## Calculated formation energy, band gap, density and volume per atom of crystals of space group Cm

I ran r2SCAN+D3(BJ)-ATM calculations in the unnamed plane-wave code for 8 crystals of space group Cm. The table gives the resulting formation energy, band gap, density and volume per atom for each of them.

| crystal | formation energy (eV/atom) | band gap (eV) | density (g/cm³) | volume per atom (Å³) |
|---|---|---|---|---|
| Sc2SiGeO7 | −3.1307 | 5.1 | 3.8 | 11.9 |
| Al2SiGeO7 | −2.7959 | 4.6 | 3.9 | 10.4 |
| Nb2Br7Cl | −1.3106 | 1.1 | 4.5 | 28.9 |
| AlIn5As2P4 | −0.4158 | 1.2 | 4.8 | 25.4 |
| Ga4Te2SeS | −0.5599 | 1.1 | 5.0 | 27.0 |
| AlGaIn2Sb3As | −0.2601 | 0.5 | 5.3 | 30.0 |
| NbMoSe4 | −0.8617 | 0.0 | 6.6 | 21.3 |
| TaW2CN2 | −0.6527 | 0.0 | 15.7 | 10.4 |

I see a tendency for band gap and density to move in opposite directions, with some exceptions. Not every pair fits. The density of AlIn5As2P4 is higher than that of Nb2Br7Cl (4.8 g/cm³ against 4.5 g/cm³), although the band gap of AlIn5As2P4 is larger (1.2 eV against 1.1 eV).

Whether all of these crystals can be made is not something these calculations show. Some of them exist only on paper.